The 11 films that contain molybdenum in the table below are compared by their work function, surface energy and mean nearest-neighbour distance, which were computed with VASP at the r2SCAN level.

```
crystal	crystal structure	film	work function (eV)	surface energy (J/m²)	mean nearest-neighbour distance (Å)
Mo6C5(110)	C2/m	8.8 Å	3.978	1.806	2.00
Ni2MoSi3(11-20)	R3m	7.5 Å	4.704	1.925	2.30
WMoN2(11-20)	P-6m2	8.5 Å	4.434	1.944	2.11
Ti3MoN2(100)	Imm2	6.2 Å	3.651	1.980	2.01
TiMoN2(10-10)	P-3m1	7.4 Å	4.285	2.184	2.07
Ta2WMoSi8(010)	Cmm2	12.0 Å	4.354	2.226	2.54
IrMo(001)	Pmma	19.2 Å	4.987	2.582	2.71
Nb2Mo3(100)	C2/m	12.9 Å	3.621	2.821	2.65
Ta2WMo2(010)	Fmmm	9.1 Å	4.775	2.848	2.72
NbWMo(010)	Fmm2	9.0 Å	4.583	2.924	2.72
TaMoC2(11-20)	P-6m2	8.9 Å	4.082	3.062	2.12
```

In most cases, the crystals with a higher surface energy are also the ones whose mean nearest-neighbour distance is larger, so the two properties tend to rise together. TaMoC2(11-20) does not follow this trend, however: its surface energy is higher than that of IrMo(001) (3.062 J/m² against 2.582 J/m²), yet its mean nearest-neighbour distance, 2.12 Å, is smaller than the 2.71 Å of IrMo(001). With a surface energy of 2.184 J/m², TiMoN2(10-10) is very close to Ta2WMoSi8(010) at 2.226 J/m², yet the mean nearest-neighbour distance of TiMoN2(10-10) is 2.07 Å compared with 2.54 Å for Ta2WMoSi8(010).